## Calculated density and volume per atom of crystals of the WC type

The following values of density and volume per atom were calculated for 8 crystals of the WC type with PBEsol+D4, using GPAW. The mean atomic mass is not a calculated result but follows from the formula.

| crystal | density (g/cm³) | mean atomic mass (u) | volume per atom (Å³) |
|---|---|---|---|
| PtMo | 16.4 | 145.52 | 14.75 |
| WC | 16.0 | 97.93 | 10.17 |
| TaN | 15.4 | 97.48 | 10.54 |
| TiAu | 12.4 | 122.42 | 16.37 |
| MoP | 7.6 | 63.46 | 13.95 |
| CuO | 7.2 | 39.77 | 9.18 |
| TiO | 5.7 | 31.93 | 9.37 |
| TiAl | 3.9 | 37.42 | 15.97 |

As a rule, though with exceptions, the crystals with a higher density also have a higher mean atomic mass. WC and TiAu run against this tendency: WC has the higher density (16.0 g/cm³ against 12.4 g/cm³), yet its mean atomic mass is lower (97.93 u against 122.42 u). TiAu is less dense than WC because its atoms occupy more room (16.37 Å³ against 10.17 Å³). This outweighs its heavier atoms. The density ranges from 3.9 g/cm³ for TiAl to 16.4 g/cm³ for PtMo. The 3 crystals that contain titanium have a mean density of 7.3 g/cm³, the others one of 12.5 g/cm³.